We calculated the electronic permittivity and minimum direct gap of 6 crystals that contain bromine with PBE as implemented in Quantum ESPRESSO 7.5, and the table that follows reports the values obtained. Before these calculations, the crystal structures had been relaxed with PBEsol. No calculation was needed for the mean atomic mass, which is obtained directly from the chemical formula.

```
crystal            mean atomic mass (u)  electronic relative permittivity  minimum direct gap (eV)
Cs3I2Br (I4/mmm)                 122.07                               2.8                      4.0
Cs2BrF (Heusler)                  91.18                               2.8                      5.0
Cs2BrCl (Heusler)                 95.29                               3.0                      5.0
Cs2IBr (Heusler)                 118.16                               3.3                      4.3
PbBr2 (rutile)                   122.34                               5.0                      2.7
Tl3IBr2 (P-6m2)                  149.97                               5.4                      1.7
```

On the whole, the electronic permittivity is higher where the mean atomic mass is higher, even if not every pair of crystals follows this pattern. One pair that departs from this trend is Cs3I2Br and Cs2BrCl. Although the mean atomic mass of Cs3I2Br is higher (122.07 u compared with 95.29 u), its electronic permittivity of 2.8 is lower than the 3.0 found for Cs2BrCl. Cs3I2Br and PbBr2 have nearly the same mean atomic mass, 122.07 u and 122.34 u, but clearly different values of electronic permittivity, namely 2.8 and 5.0.